**Computed maximum gap near the Fermi level, maximum atomic spin moment, distance to the site's neighbours and change in volume per atom for tantalum-doped crystals**

Listed below are maximum gap near the Fermi level, maximum atomic spin moment, distance to the site's neighbours and change in volume per atom of 8 tantalum-doped crystals. Every value was calculated with r2SCAN+rVV10 using the unnamed plane-wave code.

| crystal | crystal structure | defect | max. gap near the Fermi level (eV) | max. spin moment of an atom (μB) | mean distance to neighbours (Å) | change in volume (%) |
|---|---|---|---|---|---|---|
| CaF2 | fluorite | Ta-doped, cell of 24 atoms | 6.700 | 0.70 | 2.289 | -1.38 |
| TiSi2O6 | C222 | Ta-doped, cell of 36 atoms | 3.131 | 0.25 | 1.901 | 0.50 |
| BiFeO3 | R3c | Ta-doped, cell of 40 atoms | 1.496 | 3.86 | 2.027 | -0.48 |
| ZnTe | zinc blende | Ta-doped, cell of 32 atoms | 1.002 | 1.62 | 2.723 | 1.23 |
| Cu2ZnSnS4 | I-4 | Ta-doped, cell of 32 atoms | 0.746 | 0.51 | 2.345 | -0.66 |
| InP | wurtzite | Ta-doped, cell of 36 atoms | 0.707 | 0.94 | 2.449 | -0.40 |
| MgGeAs2 | I-42d | Ta-doped, cell of 32 atoms | 0.618 | 0.48 | 2.475 | 0.89 |
| InSe | R3m | Ta-doped, cell of 28 atoms | 0.376 | 1.07 | 2.584 | -0.74 |

On the whole, the crystals with a larger maximum gap near the Fermi level are those with a smaller distance to the site's neighbours, with some exceptions. Compare Ta-doped ZnTe with Ta-doped InP: Ta-doped ZnTe has the larger maximum gap near the Fermi level, 1.002 eV against 0.707 eV, and still its distance to the site's neighbours (2.723 Å) is larger than that of Ta-doped InP (2.449 Å). Of the crystals in the table, Ta-doped CaF2 has the largest maximum gap near the Fermi level, 6.700 eV, and Ta-doped InSe the smallest maximum gap near the Fermi level, 0.376 eV.